# Volume per atom and band gap in crystals of space group Pnma

Here we compare volume per atom and band gap for 12 crystals of space group Pnma. The values come from calculations with r2SCAN+D3(BJ)-ATM, run in the unnamed plane-wave code.

```
crystal   volume per atom (Å³)  band gap (eV)
Li3PO4                     9.6           6.79
SrHfO3                    13.6           4.79
CsCSN                     26.1           4.74
LaLuO3                    14.5           4.65
LaLuS3                    24.1           2.61
SeC2S2N2                  19.4           2.38
LaLuSe3                   27.1           2.19
MoSeS                     19.6           1.06
MoTeSe                    23.6           1.01
AgSbS                     26.7           0.32
PdGe                      16.0           0.00
LaTiO3                    12.2           0.00
```

The largest volume per atom belongs to LaLuSe3 (27.1 Å³). The smallest volume per atom belongs to Li3PO4 (9.6 Å³). In this table, band gap and volume per atom show no clear relation. Group the crystals by whether they contain oxygen. There are 4 that do, with a mean volume per atom of 12.5 Å³. The others have a mean of 22.8 Å³.